For 7 crystals that contain sulfur, the table gives the mean nearest-neighbour distance and density as calculated with PET-OMat-S+D3(BJ) using UPET 0.3.1. Unlike the other columns, the mean atomic mass follows directly from the formula.

| crystal | structure | mean nearest-neighbour distance (Å) | density (g/cm³) | mean atomic mass (u) |
|---|---|---|---|---|
| W2SeS3 | Pm | 2.425 | 8.2 | 90 |
| HgS | R3m | 2.562 | 7.4 | 116 |
| Rb2PtS2 | Immm | 2.766 | 5.5 | 86 |
| Zn2Cd4Se5S | Cm | 2.501 | 5.4 | 84 |
| Ba4ZrHf3S12 | P-1 | 2.640 | 5.3 | 78 |
| Sc2Te2S | Cm | 2.697 | 4.9 | 75 |
| InS | P6_3mc | 2.535 | 4.6 | 73 |

At 8.2 g/cm³, the density of W2SeS3 is the highest in the table. That of InS, at 4.6 g/cm³, is the lowest. As a rule, the density is higher where the mean atomic mass is higher, with some exceptions. HgS runs against this: its mean atomic mass is higher than that of W2SeS3 (116 u against 90 u), yet its density is lower (7.4 g/cm³ against 8.2 g/cm³). Despite heavier atoms, HgS has the lower density of the two. Its atoms take up more room, 26.0 Å³ per atom compared with 18.3 Å³ for W2SeS3, and density is mean atomic mass over volume per atom.